### Band gap, density and volume per atom of crystals that contain chlorine

Take 6 crystals that contain chlorine. Their band gap, density and volume per atom were worked out with AM05 in SIESTA 5.4.2, and that is what the table shows. The mean atomic mass column is different from the others, since it comes straight from the formula rather than from any calculation.

\begin{tabular}{lrrrr}
\hline
crystal & band gap (eV) & density (g/cm³) & mean atomic mass (u) & volume per atom (Å³) \\
\hline
Co2NCl (P3m1) & 0.000 & 5.7 & 41.83 & 12.24 \\
Ni2NCl (P3m1) & 0.000 & 5.5 & 41.71 & 12.67 \\
SnCl2 (Pnma) & 3.068 & 4.0 & 63.20 & 26.13 \\
BaCl2 (fluorite) & 5.857 & 3.5 & 69.41 & 32.56 \\
Tl2GeSnCl6 (Pm) & 2.596 & 4.6 & 81.28 & 29.36 \\
NaCl (rock salt) & 5.089 & 2.1 & 29.22 & 23.14 \\
\hline
\end{tabular}

Looking across the table, a larger volume per atom tends to come with a larger band gap. An exception is Tl2GeSnCl6: its volume per atom is larger than that of NaCl (29.36 Å³ against 23.14 Å³), yet its band gap is smaller (2.596 eV against 5.089 eV). Of all the crystals here, the volume per atom is largest for BaCl2 (32.56 Å³) and smallest for Co2NCl (12.24 Å³).